Crystals of space group Pm, calculated effective hole mass, mean nearest-neighbour distance and band gap

This table covers 10 crystals of space group Pm. Listed are effective hole mass, mean nearest-neighbour distance and band gap, calculated at the r2SCAN+rVV10 level with the unnamed plane-wave code.

```
crystal     hole mass (mₑ)  mean nearest-neighbour distance (Å)  band gap (eV)
Ge4TeSeSO            0.424                                2.322           0.61
Al4Si4Te3S           0.451                                2.446           1.15
GeSnTeSe             0.351                                2.702           0.58
Cr3WO12              2.372                                1.666           1.47
AlGa2As2P            0.207                                2.395           1.68
Al4Si4TeS3           0.307                                2.359           1.39
SrPb3O4              0.975                                2.259           2.22
Ge4SeS3              1.265                                2.443           1.29
GePb3Se4             0.391                                2.698           0.47
AlGa2SbAs2           0.142                                2.477           0.66
```

The table shows a tendency for band gap to be smaller where mean nearest-neighbour distance is larger. Ge4SeS3 and Ge4TeSeSO run against this tendency. Ge4SeS3 has the larger mean nearest-neighbour distance, 2.443 Å against 2.322 Å, yet its band gap is larger: 1.29 eV against 0.61 eV.